All values below come from PBEsol calculations in VASP and give the gap between filled and empty levels and defect formation energy of 8 point defects in crystals that contain indium.

```
crystal     crystal structure                                                      defect  gap between filled and empty levels (eV)  defect formation energy (eV)
GaInO3                    R-3                           Ga interstitial, cell of 41 atoms                                     0.000                          4.52
Ga2In2As3P                R3m                 As vacancy (next to 4 Ga), cell of 31 atoms                                     0.000                          2.90
In4Sb3As                P-43m                                As vacancy, cell of 31 atoms                                     0.000                          2.55
In7As2P5                 Imm2           As-on-In antisite (site 4 of 4), cell of 28 atoms                                     0.084                          1.81
InCuSe2                 P-4m2                           Se interstitial, cell of 33 atoms                                     0.029                          1.50
Ga4In2AsP5                 Pm  Ga-on-In antisite (next to 2 As and 2 P), cell of 24 atoms                                     0.804                         -0.48
Ga3InP4                 P-43m                            O interstitial, cell of 33 atoms                                     1.158                         -1.41
Al2In5P7                  R3m                            O interstitial, cell of 43 atoms                                     1.069                         -2.51
```

Crystals with a higher defect formation energy tend to have a smaller gap between filled and empty levels. Compare the As-on-In antisite in In7As2P5 with the Se interstitial in InCuSe2: the defect formation energy of the As-on-In antisite in In7As2P5 is higher at 1.81 eV (against 1.50 eV), but its gap between filled and empty levels of 0.084 eV is larger than the 0.029 eV of the Se interstitial in InCuSe2. Of the crystals listed, 5 contain phosphorus. Their mean gap between filled and empty levels is 0.623 eV, that of the others 0.010 eV. Each defect is neutral. Atoms removed or added are exchanged with the pure elements.